For 11 films that contain aluminium, the table gives surface energy, minimum direct gap, electron affinity and mean nearest-neighbour distance. The values come from r2SCAN calculations that I run in VASP 6.6.1.

```json
[
  {"crystal": "AlSb(11-20)", "crystal structure": "wurtzite", "film": "8.7 Å", "surface energy (J/m²)": 0.6, "minimum direct gap (eV)": 1.62, "electron affinity (eV)": 3.73, "mean nearest-neighbour distance (Å)": 2.646},
  {"crystal": "TaAlO4(001)", "crystal structure": "P2/c", "film": "9.8 Å", "surface energy (J/m²)": 1.7, "minimum direct gap (eV)": 3.46, "electron affinity (eV)": 3.60, "mean nearest-neighbour distance (Å)": 1.861},
  {"crystal": "Al2BAs3(010)", "crystal structure": "Imm2", "film": "17.1 Å", "surface energy (J/m²)": 1.1, "minimum direct gap (eV)": 1.13, "electron affinity (eV)": 3.98, "mean nearest-neighbour distance (Å)": 2.227},
  {"crystal": "GaAlN2(100)", "crystal structure": "Pca2_1", "film": "10.9 Å", "surface energy (J/m²)": 2.2, "minimum direct gap (eV)": 2.68, "electron affinity (eV)": 3.26, "mean nearest-neighbour distance (Å)": 1.850},
  {"crystal": "AlGa2B3N6(010)", "crystal structure": "Cm", "film": "4.3 Å", "surface energy (J/m²)": 1.5, "minimum direct gap (eV)": 1.12, "electron affinity (eV)": 3.99, "mean nearest-neighbour distance (Å)": 1.579},
  {"crystal": "Al3As2P(100)", "crystal structure": "I-4m2", "film": "6.0 Å", "surface energy (J/m²)": 1.0, "minimum direct gap (eV)": 0.80, "electron affinity (eV)": 5.02, "mean nearest-neighbour distance (Å)": 2.391},
  {"crystal": "AlInP2(100)", "crystal structure": "Pmn2_1", "film": "6.0 Å", "surface energy (J/m²)": 0.8, "minimum direct gap (eV)": 1.71, "electron affinity (eV)": 4.27, "mean nearest-neighbour distance (Å)": 2.378},
  {"crystal": "AlIn2P3(010)", "crystal structure": "Cc", "film": "10.5 Å", "surface energy (J/m²)": 0.7, "minimum direct gap (eV)": 1.87, "electron affinity (eV)": 3.68, "mean nearest-neighbour distance (Å)": 2.405},
  {"crystal": "GaAlAs2(11-20)", "crystal structure": "R3m", "film": "6.0 Å", "surface energy (J/m²)": 0.8, "minimum direct gap (eV)": 0.73, "electron affinity (eV)": 4.87, "mean nearest-neighbour distance (Å)": 2.438},
  {"crystal": "AlGa2SbAs2(100)", "crystal structure": "I-4m2", "film": "4.1 Å", "surface energy (J/m²)": 0.6, "minimum direct gap (eV)": 1.36, "electron affinity (eV)": 3.76, "mean nearest-neighbour distance (Å)": 2.431},
  {"crystal": "AlGaAsP(11-20)", "crystal structure": "P3m1", "film": "3.9 Å", "surface energy (J/m²)": 0.7, "minimum direct gap (eV)": 2.36, "electron affinity (eV)": 3.67, "mean nearest-neighbour distance (Å)": 2.327}
]
```

The surface energy and the mean nearest-neighbour distance mostly run against each other. A higher surface energy usually comes with a smaller mean nearest-neighbour distance. Compare Al3As2P(100) with AlGaAsP(11-20). The surface energy is 1.0 J/m² for Al3As2P(100) and 0.7 J/m² for AlGaAsP(11-20). The mean nearest-neighbour distance is 2.391 Å and 2.327 Å. So Al3As2P(100) has the higher surface energy and yet the larger mean nearest-neighbour distance.